Crystals of space group P4/mmm and their calculated longitudinal speed of sound and elastic constant C11

The following table holds 8 crystals of space group P4/mmm. For each of them the longitudinal speed of sound and elastic constant C11 were calculated with r2SCAN+rVV10, and the program used was the unnamed code.

| crystal | longitudinal speed of sound (km/s) | C11 (GPa) |
|---|---|---|
| MgHfAl2O6 | 8.029 | 441.65 |
| CaHfAl2O6 | 8.185 | 421.08 |
| SrHfAl2O6 | 7.769 | 394.94 |
| HfAl2SnO6 | 7.315 | 383.47 |
| HfAl2PbO6 | 6.758 | 379.80 |
| ScPb2SbO6 | 5.816 | 280.24 |
| CaPd5Se | 4.466 | 170.44 |
| BaMg4Si3 | 6.426 | 119.73 |

If we compare two crystals, the one with the higher elastic constant C11 will in most cases also have the higher longitudinal speed of sound. MgHfAl2O6 and CaHfAl2O6 go against this. Although MgHfAl2O6 has the higher elastic constant C11 of the two (441.65 GPa and 421.08 GPa), its longitudinal speed of sound of 8.029 km/s is lower than the 8.185 km/s of CaHfAl2O6. The 5 crystals that contain aluminium have a mean elastic constant C11 of 404.19 GPa, the others one of 190.14 GPa.